The following table holds calculated values. It gives the mean nearest-neighbour distance and formation energy for 14 crystals of space group Cm. The calculations used MACE-MPA-0 in MACE. The formula of each crystal gives its mean atomic mass. No calculation is involved in that value.

```
crystal,mean nearest-neighbour distance (Å),mean atomic mass (u),formation energy (eV/atom)
Hf2Ta3CrC6,2.1874,85,-0.64
Cs4Si2As3P,2.8253,84,-0.48
TaNb2AlCo8,2.4814,72,-0.22
HfTiTa2Si8,2.5069,68,-0.47
AlInAsP,2.4777,62,-0.37
Al6Sb3As2P,2.4836,59,-0.30
LaScTa2O8,2.0008,56,-3.33
Si5Sn2C,2.1707,49,0.27
La3Al3N2O6,1.9251,44,-2.70
AlGa3AsN3,2.0189,44,-0.41
Mg2CdO3,2.0242,35,-2.20
Mg3SnO4,2.0240,32,-2.34
AlGaO3,1.8412,29,-2.57
YAl3N4,1.9463,28,-1.30
```

Crystals with a higher formation energy mostly have a larger mean nearest-neighbour distance as well. Compare Si5Sn2C with Cs4Si2As3P. The formation energy is higher for Si5Sn2C (0.27 eV/atom against -0.48 eV/atom). The mean nearest-neighbour distance is smaller for Si5Sn2C (2.1707 Å against 2.8253 Å). This runs against the tendency. The formation energy ranges from -3.33 eV/atom for LaScTa2O8 to 0.27 eV/atom for Si5Sn2C.

The calculations do not settle whether all of these crystals can be made. Some of them are purely hypothetical.